Calculated density of states near the Fermi level and distance to the site's neighbours for point defects in crystals that contain cobalt

The density of states near the Fermi level and distance to the site's neighbours below were calculated for 13 point defects in crystals that contain cobalt with PBE, using VASP.

| crystal | crystal structure | defect | DOS within 0.4 eV of the Fermi level (states/eV per atom) | mean distance to neighbours (Å) |
|---|---|---|---|---|
| Co3S4 | Fd-3m | 12.5% Se | 0.63 | 2.3601 |
| LuGa5Co | P4/mmm | Sn-doped, cell of 28 atoms | 0.36 | 2.6079 |
| CoNiSi4 | R-3m | 4.17% Al | 0.23 | 2.3876 |
| MnFe2Co2Ni7 | Pmmm | 7.14% Cu | 0.86 | 2.5420 |
| MnCoSb | half-Heusler | Ag-doped, cell of 24 atoms | 0.59 | 2.6936 |
| CoPtO2 | R-3m | Ga-doped, cell of 28 atoms | 0.26 | 1.9710 |
| Ti2Co3Rh3 | P-4m2 | 16.7% Ni | 1.14 | 2.6080 |
| Co5Pd | P-6m2 | 5% Fe | 1.00 | 2.5758 |
| Sr2CoH6 | Fm-3m | Bi-doped, cell of 36 atoms | 0.20 | 2.7030 |
| Al2Co | P2/m | Hg-doped, cell of 24 atoms | 0.54 | 2.7672 |
| FeCo2Ni | Cmmm | 25% Al | 1.14 | 2.5364 |
| Co2Pd | CdI2 type | 12.5% Zn | 1.16 | 2.6236 |
| Co3NiSi8 | Pm-3m | Ru-doped, cell of 48 atoms | 0.33 | 2.4292 |

Hg-doped Al2Co has the largest distance to the site's neighbours in the table, 2.7672 Å, and Ga-doped CoPtO2 the smallest distance to the site's neighbours, 1.9710 Å. Across these crystals, density of states near the Fermi level and distance to the site's neighbours do not follow each other in any clear way.